### Maximum atomic spin moment and maximum gap near the Fermi level for a set of point defects in crystals that contain antimony

This data set holds 6 point defects in crystals that contain antimony with their maximum atomic spin moment and maximum gap near the Fermi level, all calculated with PBE using CP2K 2026.2. Before these calculations, all structures were relaxed with r2SCAN.

```
crystal   crystal structure                                      defect  max. spin moment of an atom (μB)  max. gap near the Fermi level (eV)
MgSb2O6            P4_2/mnm                   N-doped, cell of 36 atoms                               0.9                               1.277
TiCoSb         half-Heusler            F interstitial, cell of 25 atoms                               0.6                               0.283
Tl3SbS3                 R3m                   P-doped, cell of 28 atoms                               0.6                               0.941
Na3SbO4               P-43n                  Ge-doped, cell of 32 atoms                               0.2                               2.426
ScSbO4                  I-4                  Cd-doped, cell of 48 atoms                               0.2                               3.203
Mg6SbAs3                 Cm  Mg vacancy (site 6 of 6), cell of 29 atoms                               0.0                               0.730
```

N-doped MgSb2O6 came out with the largest maximum atomic spin moment (0.9 μB), while the Mg vacancy in Mg6SbAs3 had the smallest (0.0 μB). Knowing the maximum gap near the Fermi level of a crystal here gave no clear indication of its maximum atomic spin moment.